Using MACE 0.3.16 at the MACE-MPA-0 level, we have calculated the outward shift of the neighbours and defect formation energy of 13 point defects in crystals that contain germanium. The results are collected in the table below.

| crystal | crystal structure | defect | mean outward shift of neighbours (Å) | defect formation energy (eV) |
|---|---|---|---|---|
| MoSiGe | I4mm | Ge-on-Mo antisite, cell of 27 atoms | 0.1 | 3.637 |
| La3CuGeSe7 | P6_3 | Ge-on-Se antisite (site 1 of 3), cell of 24 atoms | -0.3 | 2.518 |
| ZnGeO3 | R-3 | Zn-on-Ge antisite, cell of 40 atoms | 0.1 | 3.491 |
| SiGe2Sn | Pmn2_1 | Sn vacancy, cell of 31 atoms | -0.4 | 1.468 |
| Ge3C | P-6m2 | C vacancy, cell of 31 atoms | 0.3 | 1.267 |
| HfGe2SnO8 | I-4 | O vacancy (2-fold site), cell of 23 atoms | -0.3 | 3.895 |
| GeTe | Cm | Te vacancy, −1.6% biaxial strain in the (10-10) plane, cell of 31 atoms | -0.1 | 1.732 |
| Ge3As4 | P31c | As-on-Ge antisite (site 2 of 2), cell of 28 atoms | 0.0 | 0.136 |
| SiGeSn2O8 | Immm | Si-on-Sn antisite, cell of 24 atoms | -0.2 | -1.935 |
| SiGe2 | P3m1 | Ge vacancy (site 8 of 8), cell of 35 atoms | -0.3 | 1.941 |
| Si5GeN8 | Pm | Si vacancy (site 3 of 5), cell of 27 atoms | 0.4 | 10.199 |
| Co4Si3Ge | R3 | Si-on-Co antisite (next to 6 Co, 1 Ge and 6 Si), cell of 32 atoms | 0.0 | 2.904 |
| SiGe | Imm2 | Ge-on-Si antisite, −1.2% biaxial strain in the (110) plane, cell of 32 atoms | 0.0 | -0.124 |

For the crystals listed, knowledge of the outward shift of the neighbours gives little indication of the defect formation energy. The Si vacancy in Si5GeN8 shows the highest defect formation energy of the set (10.199 eV). At the other end lies the Si-on-Sn antisite in SiGeSn2O8, with -1.935 eV.

Energies are quoted for neutral defects, with the pure elements serving as the reference for exchanged atoms.